For 9 silicon interstitials I computed the maximum gap near the Fermi level, maximum shift of a host atom and defect formation energy with r2SCAN. The calculations were carried out in VASP 6.6.1, and the table summarizes the results.

```
crystal   crystal structure                             defect  max. gap near the Fermi level (eV)  max. shift of a host atom (Å)  defect formation energy (eV)
YScSi2O7                 C2  Si interstitial, cell of 34 atoms                               2.184                           1.27                           5.3
Si5GeN8                  Pm  Si interstitial, cell of 29 atoms                               1.844                           0.27                           6.6
MgSiAs2               I-42d  Si interstitial, cell of 33 atoms                               1.061                           0.71                           3.2
Si                  diamond  Si interstitial, cell of 55 atoms                               0.722                           0.08                           4.2
Si15Ge                 Amm2  Si interstitial, cell of 33 atoms                               0.564                           0.14                           4.3
Si3Ge5                P-43m  Si interstitial, cell of 33 atoms                               0.527                           0.09                           4.6
SiC                  P6_3mc  Si interstitial, cell of 33 atoms                               0.457                           0.20                          10.5
Si5GeSn2              P-42m  Si interstitial, cell of 33 atoms                               0.386                           0.06                           3.9
Si3Ge4Sn              P-43m  Si interstitial, cell of 33 atoms                               0.289                           0.14                           4.4
```

The maximum shift of a host atom ranges from 0.06 Å for the Si interstitial in Si5GeSn2 to 1.27 Å for the Si interstitial in YScSi2O7. On the whole, the maximum gap near the Fermi level rises with the maximum shift of a host atom: where the maximum shift of a host atom is larger, the maximum gap near the Fermi level is mostly larger too. This does not hold for the Si interstitial in SiC and the Si interstitial in Si. Although the Si interstitial in SiC has the larger maximum shift of a host atom (0.20 Å against 0.08 Å), its maximum gap near the Fermi level (0.457 eV) is smaller than that of the Si interstitial in Si (0.722 eV). Of the crystals in the table, 5 contain germanium. Their maximum shift of a host atom averages 0.14 Å, against 0.56 Å for all others.